This page lists the minimum direct gap and electron affinity of 14 films that contain scandium. I calculated all values with PBE in Quantum ESPRESSO 7.5.

```
crystal	crystal structure	film	minimum direct gap (eV)	electron affinity (eV)
CuScO2(11-20)	P6_3/mmc	4.9 Å	2.00	2.2
Y2ScAlN4(11-20)	R3m	8.2 Å	0.66	2.4
ScBN2(110)	C2/m	7.8 Å	1.87	2.5
Sc3AlInN5(010)	Imm2	4.5 Å	1.40	2.5
Y2Sc3N5(010)	Immm	4.7 Å	0.58	2.5
MgScGaO4(11-20)	R3m	8.3 Å	3.12	2.7
La2ScInO6(010)	P2_1/c	11.5 Å	2.74	2.8
Sc5InN6(010)	C2/m	9.7 Å	0.97	2.9
Sc2O3(0001)	P-3m1	11.1 Å	3.97	3.1
LaScAl2O6(100)	Imm2	8.0 Å	3.00	3.2
YSc2In2N5(110)	I4mm	7.0 Å	0.38	3.5
Sc2GeTe4(100)	I-4m2	8.9 Å	0.68	4.2
KScBr4(010)	Cmmm	10.6 Å	2.56	4.3
YSc3Ga2In3N9(010)	–	7 Å, Ga at the surface	0.51	4.3
```

Minimum direct gap ranges from 0.38 eV for YSc2In2N5(110) up to 3.97 eV for Sc2O3(0001). Knowing the electron affinity of a crystal here tells you little about its minimum direct gap.